# Crystals of space group I4/mmm that contain chlorine: minimum direct gaps

For this report I calculated the minimum direct gaps of 6 crystals of space group I4/mmm that contain chlorine, using PBE in FLEUR MaX-R8.1, and the results are gathered in the table below. Prior to the calculations reported here, each structure was relaxed with PBEsol. It should be said that the mean atomic mass is taken from the formula and is not an output of the calculations.

```
crystal      minimum direct gap (eV)  mean atomic mass (u)
Ag3BrCl2                        2.38                    79
Ba3In2Cl2O5                     2.48                    66
Cu3BrCl2                        1.46                    57
K3BrCl2                         4.84                    45
Na3BrCl2                        4.73                    37
K2Na3Cl5                        4.97                    32
```

On the whole, crystals with a larger minimum direct gap have a lower mean atomic mass, although the pattern is not perfect. One exception concerns Ag3BrCl2 and Cu3BrCl2. The minimum direct gap is larger for Ag3BrCl2 (2.38 eV) than for Cu3BrCl2 (1.46 eV), while the mean atomic mass of Ag3BrCl2, at 79 u, is higher than that of Cu3BrCl2, at 57 u. The minimum direct gap ranges from 1.46 eV for Cu3BrCl2 up to 4.97 eV for K2Na3Cl5.